## Calculated electronic permittivity, minimum optical phonon frequency and shear modulus for crystals that contain caesium

The following 11 crystals that contain caesium were calculated with PBEsol in VASP 6.6.1. The table gives their electronic permittivity, minimum optical phonon frequency and shear modulus.

| crystal | electronic relative permittivity | min. optical phonon at Γ (cm⁻¹) | shear modulus (GPa) |
|---|---|---|---|
| CsAg2Br3 (Cmcm) | 3.721 | 13.33 | 5 |
| Cs3I2Br (I4/mmm) | 2.800 | 16.00 | 5 |
| CsKCl2 (Cmcm) | 2.535 | 28.19 | 5 |
| Cs4SnS4 (P-43m) | 3.865 | 29.78 | 7 |
| Cs5Br4Cl (I4/m) | 2.625 | 32.61 | 6 |
| Cs2NaF3 (P-3m1) | 2.376 | 44.48 | 10 |
| Cs2PtCl6 (Fm-3m) | 3.245 | 49.18 | 7 |
| Cs2LiGaH4F2 (C2/m) | 3.194 | 50.43 | 13 |
| CsKMgSe2 (P-4m2) | 4.572 | 53.81 | 9 |
| CsNaF2 (R-3m) | 2.329 | 80.64 | 15 |
| CsRbO (half-Heusler) | 4.056 | 100.12 | 6 |

- The minimum optical phonon frequency mostly increases along with the shear modulus, with some exceptions.
- Compare Cs2NaF3 and CsRbO: the shear modulus is 10 GPa for Cs2NaF3 and 6 GPa for CsRbO, so Cs2NaF3 has the higher shear modulus. Its minimum optical phonon frequency is nevertheless lower, at 44.48 cm⁻¹ against 100.12 cm⁻¹.
- Splitting the table, the 3 crystals that contain fluorine give a mean shear modulus of 13 GPa and the others a mean of 6 GPa.